We calculate surface energy and mean nearest-neighbour distance for 11 films that contain scandium with MACE-MPA-0+D3(BJ), running MACE, and list the results below.

```
crystal	crystal structure	film	surface energy (J/m²)	mean nearest-neighbour distance (Å)
Sc2TaNbO8(001)	Immm	10.3 Å	0.837	1.9945
ScAlCu2O4(010)	C2/m	7.6 Å	1.334	1.8641
ScAlO3(001)	C2/m	19.2 Å	1.344	1.9191
ScAlMgO4(11-20)	R3m	8.1 Å	1.549	1.9049
Sc2TiSiO7(010)	Cm	8.7 Å	1.560	1.7831
ScInN2(11-20)	P3m1	8.9 Å	1.679	2.0663
GdScO3(001)	Pnma	10.9 Å	1.762	2.1072
LuSc2N3(010)	Immm	6.9 Å	1.767	2.2171
Sc5InN6(100)	C2/m	6.8 Å	1.871	2.2046
YSc2In3N6(100)	C2/m	4.9 Å	2.547	2.2517
Sc3Al2N5(001)	Immm	22.8 Å	3.143	2.0861
```

The surface energy spans from 0.837 J/m² for Sc2TaNbO8(001) to 3.143 J/m² for Sc3Al2N5(001). We see a general tendency for a higher surface energy to go with a larger mean nearest-neighbour distance. Not every pair follows the pattern. For Sc2TiSiO7(010) and Sc2TaNbO8(001), the surface energies are 1.560 J/m² and 0.837 J/m², so Sc2TiSiO7(010) has the higher surface energy, yet the mean nearest-neighbour distances are 1.7831 Å and 1.9945 Å, and the mean nearest-neighbour distance of Sc2TiSiO7(010) is the smaller one. Among these crystals, 6 contain oxygen. Their surface energy averages 1.398 J/m², while the rest average 2.201 J/m².